## Results for point defects in crystals that contain nitrogen: change in volume per atom, substitution energy and distance to the site's neighbours

The change in volume per atom, substitution energy and distance to the site's neighbours in the following table are calculated values. They were obtained with PET-OMat-S+D3(BJ) in UPET for 8 point defects in crystals that contain nitrogen.

```
crystal    crystal structure                                                                defect  change in volume (%)  substitution energy (eV)  mean distance to neighbours (Å)
ScAlN2                    Cm                                            Ti-doped, cell of 24 atoms                  −1.3                      0.54                            1.942
Zr4Ru2N                Fd-3m                                            Hf-doped, cell of 28 atoms                  −0.1                     −0.23                            2.672
YSc3InN5                I4mm                                             C-doped, cell of 50 atoms                   0.5                      4.19                            2.346
MgGa2GeN4                I-4                                            Zn-doped, cell of 40 atoms                   0.5                      1.91                            2.019
Ge3N4                 P6_3/m                                            Si-doped, cell of 28 atoms                  −1.5                     −2.43                            1.752
AlN                 P6_3/mmc                                            Er-doped, cell of 32 atoms                   4.7                      1.21                            2.159
GaN              zinc blende                                            Ru-doped, cell of 32 atoms                   0.9                      4.47                            1.986
NbZn2BiN4                 Pm  Sn-doped, −0.75% biaxial strain in the (010) plane, cell of 32 atoms                  −1.0                     −0.95                            2.187
```

If you compare the change in volume per atom and the substitution energy column, you will see that a larger change in volume per atom mostly goes with a higher substitution energy. One exception is Er-doped AlN, whose change in volume per atom of 4.7 % is larger than the 0.5 % of C-doped YSc3InN5, whilst its substitution energy, 1.21 eV, is lower than 4.19 eV. Each defect is neutral. Atoms added or removed are exchanged with the pure elements, and the energies are given on that basis.